For 17 films with (11-20) faces, the table gives the density of states near the Fermi level, work function and mean nearest-neighbour distance. These values come from calculations with PBE, carried out in Quantum ESPRESSO 7.5.

| crystal | crystal structure | film | DOS within 0.2 eV of the Fermi level (states/eV per atom) | work function (eV) | mean nearest-neighbour distance (Å) |
|---|---|---|---|---|---|
| AlWN2(11-20) | P3m1 | 9.0 Å | 0.269 | 3.645 | 1.89 |
| NbSiC2(11-20) | P6_3mc | 6.4 Å | 0.322 | 3.762 | 1.89 |
| Si3C(11-20) | R3m | 6.8 Å | 0.263 | 4.750 | 1.99 |
| TaVC2(11-20) | R-3m | 7.7 Å | 0.638 | 4.046 | 2.06 |
| TiNb2MoN4(11-20) | P-6m2 | 7.3 Å | 0.697 | 3.655 | 2.09 |
| MoC(11-20) | WC type | 7.3 Å | 0.470 | 4.246 | 2.11 |
| HfMoN2(11-20) | P-6m2 | 8.9 Å | 0.458 | 4.021 | 2.12 |
| ZrNb3C4(11-20) | R-3m | 6.4 Å | 0.445 | 3.796 | 2.13 |
| Mo5Ge2C3(11-20) | – | 7 Å, Ge at the surface | 0.636 | 4.641 | 2.27 |
| Zr2CS(11-20) | P6_3/mmc | 5.1 Å | 0.461 | 3.436 | 2.33 |
| CoNiPd(11-20) | P3m1 | 5.3 Å | 1.245 | 4.504 | 2.42 |
| FeNi(11-20) | R-3m | 6.3 Å | 1.063 | 4.225 | 2.44 |
| NiRu(11-20) | R-3m | 5.2 Å | 2.163 | 4.549 | 2.48 |
| Al3Ir(11-20) | P6_3/mmc | 8.6 Å | 0.292 | 4.530 | 2.50 |
| MnCu(11-20) | R-3m | 5.1 Å | 0.812 | 4.028 | 2.51 |
| RuMo(11-20) | WC type | 9.7 Å | 1.066 | 4.254 | 2.61 |
| Sc2Al(11-20) | P6_3/mmc | 4.9 Å | 1.914 | 3.399 | 2.92 |

No crystal in the table exceeds NiRu(11-20) in density of states near the Fermi level, which reaches 2.163 states/eV per atom there, and none falls below Si3C(11-20), at 0.263 states/eV per atom. On the whole, crystals with a larger mean nearest-neighbour distance also have a higher density of states near the Fermi level, though the pattern is not without exceptions. One exception is Al3Ir(11-20) compared with TiNb2MoN4(11-20). Although the mean nearest-neighbour distance of Al3Ir(11-20) is larger, at 2.50 Å against 2.09 Å, its density of states near the Fermi level of 0.292 states/eV per atom is lower than the 0.697 states/eV per atom of TiNb2MoN4(11-20). The mean density of states near the Fermi level is 1.490 states/eV per atom for the 3 crystals that contain nickel and 0.625 states/eV per atom for all the others.